### Crystals that contain tantalum: formation energy and volume per atom

The table lists the formation energy and volume per atom of 18 crystals that contain tantalum, calculated with PBE in VASP. The column for mean atomic mass comes from the formula, not from the calculations.

| crystal | structure | formation energy (eV/atom) | mean atomic mass (u) | volume per atom (Å³) |
|---|---|---|---|---|
| Ta2SiGe2PbC2 | P2 | 0.431 | 95.81 | 19.328 |
| Ta6GaPb | Pm-3 | 0.135 | 170.33 | 18.500 |
| ZrTaMo | Cmme | 0.048 | 122.71 | 18.753 |
| Ta2Si | CdI2 type | -0.002 | 129.99 | 17.710 |
| TaWSiGe | Pmm2 | -0.052 | 116.38 | 16.129 |
| Ti2TaAl11Ni2 | P4mm | -0.349 | 43.18 | 15.083 |
| TiTaAl9Mo | Fmm2 | -0.353 | 47.30 | 15.609 |
| TaB2 | P6_3/mmc | -0.663 | 67.52 | 9.837 |
| ZrTaSi2 | Pmn2_1 | -0.670 | 82.09 | 16.491 |
| TiTa4NbC6 | Cm | -0.710 | 78.05 | 11.080 |
| Ta3Mo3N4 | P4mm | -0.734 | 88.67 | 11.746 |
| Ta2V2CN3 | Fmm2 | -0.883 | 64.73 | 10.030 |
| Ta3CN2 | Amm2 | -0.896 | 97.15 | 11.792 |
| Ta5NbN3 | Cm | -0.927 | 115.52 | 13.496 |
| TaNb2N3 | I4/mmm | -0.959 | 68.13 | 10.811 |
| Ta2Pb2O7 | Fd-3m | -2.271 | 80.75 | 14.386 |
| TaV4CrO12 | Cmmm | -2.405 | 34.93 | 10.357 |
| KYTaAlO6 | P4mm | -2.899 | 43.19 | 12.018 |

There is a tendency for the volume per atom to be larger when the formation energy is higher. The tendency does not hold for TaB2 and Ta2Pb2O7. Although TaB2 has a higher formation energy (-0.663 eV/atom against -2.271 eV/atom), its volume per atom of 9.837 Å³ is smaller than the 14.386 Å³ of Ta2Pb2O7. The calculated densities are probably slightly too low, because PBE usually gives slightly larger volumes than measured.